Films that contain lead and their mean nearest-neighbour distance, surface energy, work function and band gap

Below you'll find the mean nearest-neighbour distance, surface energy, work function and band gap of 12 films that contain lead. Everything was calculated in GPAW 26.7.0 at the PBEsol level.

| crystal | crystal structure | film | mean nearest-neighbour distance (Å) | surface energy (J/m²) | work function (eV) | band gap (eV) |
|---|---|---|---|---|---|---|
| BaPb(001) | Cmcm | 7.2 Å | 3.3181 | 0.55 | 2.772 | 0.0 |
| PbBi(110) | P4/mmm | 4.9 Å | 3.1882 | 0.33 | 3.567 | 0.0 |
| CdPb(11-20) | WC type | 6.8 Å | 2.9992 | 0.31 | 3.779 | 0.0 |
| PtPb(10-10) | NiAs type | 7.5 Å | 2.7489 | 0.84 | 4.048 | 0.0 |
| RhPb2(101) | I4/mcm | 4.4 Å | 2.7382 | 0.78 | 4.195 | 0.0 |
| Pb3SeS2(11-20) | P-3m1 | 6.3 Å | 2.8711 | 0.62 | 4.235 | 0.0 |
| InPbTe2(110) | P4/mmm | 12.6 Å | 3.0531 | 0.21 | 4.364 | 0.0 |
| Pb2TeS(11-20) | R-3m | 6.5 Å | 2.9357 | 0.55 | 4.430 | 0.0 |
| Pb3TeSe2(010) | C2/c | 6.6 Å | 3.0034 | 0.52 | 4.440 | 0.0 |
| Ge2SnPb(100) | Pmn2_1 | 6.6 Å | 2.7103 | 0.65 | 4.693 | 0.0 |
| Si2Ge3Pb(010) | Imm2 | 12.2 Å | 2.4705 | 1.05 | 4.728 | 0.0 |
| Si3Ge3PbC(010) | Cm | 3.8 Å | 2.1945 | 0.85 | 4.879 | 0.0 |

The range of mean nearest-neighbour distance runs from 2.1945 Å for Si3Ge3PbC(010) up to 3.3181 Å for BaPb(001). Crystals with a larger mean nearest-neighbour distance mostly have a lower surface energy. BaPb(001) and CdPb(11-20) don't follow the trend. The mean nearest-neighbour distance of BaPb(001) is 3.3181 Å, that of CdPb(11-20) 2.9992 Å, yet BaPb(001) has the higher surface energy: 0.55 J/m² against 0.31 J/m². Compare PtPb(10-10) with Ge2SnPb(100) as well: PtPb(10-10) has a larger mean nearest-neighbour distance, 2.7489 Å against 2.7103 Å, and still its surface energy of 0.84 J/m² is higher than the 0.65 J/m² we get for Ge2SnPb(100).